### Calculated density of states at the Fermi level and mean nearest-neighbour distance of crystals of three elements

The following table contains calculated values of density of states at the Fermi level and mean nearest-neighbour distance for 12 crystals of three elements. The calculations were carried out in CP2K 2026.2 with PBEsol.

```json
[
  {"crystal": "Ni2AuSn", "structure": "Heusler", "DOS at the Fermi level (states/eV per atom)": 0.540, "mean nearest-neighbour distance (Å)": 2.66},
  {"crystal": "Ni2AgSn", "structure": "Heusler", "DOS at the Fermi level (states/eV per atom)": 0.575, "mean nearest-neighbour distance (Å)": 2.66},
  {"crystal": "HfTiGe2", "structure": "P2_1/m", "DOS at the Fermi level (states/eV per atom)": 0.203, "mean nearest-neighbour distance (Å)": 2.63},
  {"crystal": "HfTaNi2", "structure": "P4/mmm", "DOS at the Fermi level (states/eV per atom)": 0.949, "mean nearest-neighbour distance (Å)": 2.63},
  {"crystal": "NbBiSe4", "structure": "Cmmm", "DOS at the Fermi level (states/eV per atom)": 0.267, "mean nearest-neighbour distance (Å)": 2.62},
  {"crystal": "NbAsSe4", "structure": "Cmmm", "DOS at the Fermi level (states/eV per atom)": 0.268, "mean nearest-neighbour distance (Å)": 2.58},
  {"crystal": "BaNi2As2", "structure": "I4/mmm", "DOS at the Fermi level (states/eV per atom)": 0.745, "mean nearest-neighbour distance (Å)": 2.56},
  {"crystal": "HfVNi2", "structure": "P4/mmm", "DOS at the Fermi level (states/eV per atom)": 1.340, "mean nearest-neighbour distance (Å)": 2.53},
  {"crystal": "SiGe2Pb", "structure": "P3m1", "DOS at the Fermi level (states/eV per atom)": 0.242, "mean nearest-neighbour distance (Å)": 2.51},
  {"crystal": "TaInB4", "structure": "Pmmm", "DOS at the Fermi level (states/eV per atom)": 0.288, "mean nearest-neighbour distance (Å)": 2.01},
  {"crystal": "NbSiC2", "structure": "R3m", "DOS at the Fermi level (states/eV per atom)": 0.471, "mean nearest-neighbour distance (Å)": 1.96},
  {"crystal": "WSiC2", "structure": "P3m1", "DOS at the Fermi level (states/eV per atom)": 0.261, "mean nearest-neighbour distance (Å)": 1.93}
]
```

The highest density of states at the Fermi level in the table is found for HfVNi2 (1.340 states/eV per atom), and the lowest density of states at the Fermi level for HfTiGe2 (0.203 states/eV per atom). No clear relation between density of states at the Fermi level and mean nearest-neighbour distance can be seen in this table. The 5 crystals that contain nickel have a mean density of states at the Fermi level of 0.830 states/eV per atom. For the others, a mean of 0.286 states/eV per atom is found.